We consider 7 films with (11-20) faces. Their work function, surface energy and density of states near the Fermi level were calculated with VASP 6.6.1 at the PBEsol level and are listed below.

```
crystal        crystal structure    film  work function (eV)  surface energy (J/m²)  DOS within 0.2 eV of the Fermi level (states/eV per atom)
ZrTi2(11-20)               P-6m2   4.7 Å               3.713                  1.834                                                        1.7
TiRh(11-20)                 R-3m   5.9 Å               3.939                  1.982                                                        1.0
LiOsO3(11-20)               R-3c   5.1 Å               5.121                  1.391                                                        0.6
PdTeSe(11-20)               P3m1   7.9 Å               4.741                  0.827                                                        0.5
Ga2Te3(11-20)               R-3m   6.1 Å               4.869                  0.439                                                        0.5
ScBC(11-20)             P6_3/mmc   7.3 Å               3.547                  2.553                                                        0.4
YB2(11-20)                P6/mmm  11.5 Å               2.979                  2.262                                                        0.4
```

Of the crystals listed, LiOsO3(11-20) has the largest work function, 5.121 eV, and YB2(11-20) the smallest, 2.979 eV. A tendency can be seen in the table: a higher surface energy mostly comes with a smaller work function. An exception is TiRh(11-20). Its surface energy of 1.982 J/m² exceeds the 1.834 J/m² of ZrTi2(11-20), but its work function, 3.939 eV, is larger than that of ZrTi2(11-20), 3.713 eV.